**The maximum gap near the Fermi level, maximum shift of a host atom and outward shift of the neighbours of point defects in crystals that contain cadmium**

Below, the maximum gap near the Fermi level, maximum shift of a host atom and outward shift of the neighbours of 13 point defects in crystals that contain cadmium are shown. These values were obtained from PBE calculations in VASP.

| crystal | crystal structure | defect | max. gap near the Fermi level (eV) | max. shift of a host atom (Å) | mean outward shift of neighbours (Å) |
|---|---|---|---|---|---|
| BaCd2P2 | P-3m1 | Ba vacancy, cell of 29 atoms | 0.8 | 0.1 | 0.07 |
| MgZnCd2Te4 | I-4 | Mg vacancy, cell of 31 atoms | 1.1 | 0.2 | -0.18 |
| ZnCdTe2 | P3m1 | Cd vacancy, cell of 35 atoms | 0.7 | 0.3 | -0.28 |
| ZnCdSnO4 | Pmma | O vacancy (3-fold site), cell of 27 atoms | 0.6 | 0.2 | -0.09 |
| Cd2TeSe | P3m1 | Se vacancy (site 1 of 3), cell of 35 atoms | 0.6 | 1.0 | 0.04 |
| Cd2HgSeS2 | P3m1 | Se-on-Hg antisite, +1.6% biaxial strain in the (0001) plane, cell of 24 atoms | 0.3 | 0.1 | 0.08 |
| MgCdSeS | R3m | S-on-Se antisite, cell of 28 atoms | 1.6 | 0.1 | -0.09 |
| Cd4HgS5 | R3m | S vacancy (site 3 of 5), cell of 29 atoms | 0.6 | 1.3 | -0.17 |
| Mg2CdO3 | I-4m2 | O vacancy (next to 4 Mg), cell of 29 atoms | 0.7 | 0.1 | 0.11 |
| MgCdTe2 | R3m | Te-on-Mg antisite, cell of 28 atoms | 0.8 | 0.4 | 0.23 |
| Cd3SeS2 | P3m1 | S vacancy (site 4 of 4), cell of 35 atoms | 0.9 | 0.8 | -0.15 |
| ZnCdSeS | P3m1 | Se vacancy (next to 4 Cd), cell of 31 atoms | 1.3 | 0.7 | -0.21 |
| Zn5CdSe2S4 | P3m1 | Se-on-Zn antisite (site 5 of 5), cell of 36 atoms | 0.9 | 0.2 | 0.17 |

The maximum gap near the Fermi level and the outward shift of the neighbours are not related in any clear way here. The maximum gap near the Fermi level ranges from 0.3 eV for the Se-on-Hg antisite in Cd2HgSeS2 to 1.6 eV for the S-on-Se antisite in MgCdSeS.